Table of maximum atomic spin moment, substitution energy and gap between filled and empty levels for point defects in crystals that contain chromium

The following table gives calculated values of maximum atomic spin moment, substitution energy and gap between filled and empty levels for 8 point defects in crystals that contain chromium. All calculations used PBEsol and were run in the unnamed code.

```
crystal,crystal structure,defect,max. spin moment of an atom (μB),substitution energy (eV),gap between filled and empty levels (eV)
Sr2CrClO4,Pbcm,"Br-doped, cell of 32 atoms",0.70,0.395,0.000
MgCr2O4,I4_1/amd,"F-doped, cell of 28 atoms",2.52,1.255,0.000
NaCrS2,R-3m,"P-doped, cell of 28 atoms",2.65,2.013,0.093
ZnCr2Se2O2,Cm,"Bi-doped, cell of 28 atoms",2.48,2.030,0.000
NaLiCr2F8,Immm,"Pb-doped, cell of 36 atoms",2.32,2.181,0.000
CrBO3,R-3c,"Fe-doped, cell of 40 atoms",2.41,2.319,0.340
Rb3Cr2Cl9,P6_3/mmc,"Re-doped, cell of 28 atoms",2.55,3.015,0.294
Cr2O3,R-3c,"P-doped, cell of 40 atoms",2.18,6.120,0.308
```

The substitution energy and the gap between filled and empty levels tend to rise together: where the substitution energy is higher, the gap between filled and empty levels is usually larger too. The trend does not hold for every pair. Pb-doped NaLiCr2F8 has the higher substitution energy (2.181 eV against 2.013 eV), yet its gap between filled and empty levels is smaller than that of P-doped NaCrS2 (0.000 eV against 0.093 eV).

The defects are neutral, and their energies refer to atoms exchanged with the pure elements.